Calculated values (PET-MAD-S 1.6, UPET) of the formation energy, density and maximum zone-centre phonon frequency without LO shift are tabulated for 6 crystals of four elements.

| crystal | structure | formation energy (eV/atom) | density (g/cm³) | max. phonon at Γ, no LO shift (cm⁻¹) |
|---|---|---|---|---|
| Pb5TeSe2S2 | I4mm | −0.63 | 7.728 | 212.46 |
| CaMgAsI | Pmm2 | −1.12 | 3.043 | 334.97 |
| ZnSn2Pb3S6 | P4mm | −0.56 | 6.168 | 338.03 |
| Al2GaSbAs2 | I-4m2 | −0.41 | 4.375 | 360.66 |
| LiTaGaP3 | Ama2 | −0.35 | 5.882 | 480.22 |
| SnBN2Cl | I-4m2 | −0.32 | 4.767 | 1592.15 |

Of all entries, the maximum zone-centre phonon frequency without LO shift is highest for SnBN2Cl, at 1592.15 cm⁻¹, and lowest for Pb5TeSe2S2, at 212.46 cm⁻¹. As a rule, the maximum zone-centre phonon frequency without LO shift rises with the formation energy in this table. An exception is Pb5TeSe2S2: its formation energy is higher than that of CaMgAsI (−0.63 eV/atom against −1.12 eV/atom), yet its maximum zone-centre phonon frequency without LO shift is lower (212.46 cm⁻¹ against 334.97 cm⁻¹). Calculations of this kind do not show whether all of these crystals can be made. Some of them exist only on paper.